We calculate the outward shift of the neighbours and maximum shift of a host atom of 8 phosphorus vacancies in crystals that contain phosphorus with MACE-MPA-0 in MACE, and the following table reports the results.

```
crystal	crystal structure	defect	mean outward shift of neighbours (Å)	max. shift of a host atom (Å)
GaInP2	R3m	P vacancy (next to 1 Ga and 3 In), +1.5% biaxial strain in the (0001) plane, cell of 27 atoms	-0.4	0.5
Ga4InP5	R3m	P vacancy (site 4 of 5), cell of 29 atoms	-0.3	0.5
Cd2PI	P3m1	P vacancy, cell of 35 atoms	-0.3	2.7
AlGaPN	R3m	P vacancy, cell of 27 atoms	-0.3	0.3
Al4InAs2P3	R3m	P vacancy (next to 3 Al and 1 In), cell of 29 atoms	-0.3	0.8
ZrCuSiP	P4/nmm	P vacancy, cell of 31 atoms	0.0	0.1
Ca3PCl3	Pm-3m	P vacancy, cell of 27 atoms	0.1	0.1
B6P	R-3m	P vacancy, cell of 27 atoms	0.1	0.1
```

Crystals with a larger outward shift of the neighbours mostly have a smaller maximum shift of a host atom. One exception concerns the P vacancy in Cd2PI and the P vacancy in GaInP2: the P vacancy in Cd2PI has the larger outward shift of the neighbours, -0.3 Å compared with -0.4 Å, but its maximum shift of a host atom, 2.7 Å, is larger than the 0.5 Å of the P vacancy in GaInP2.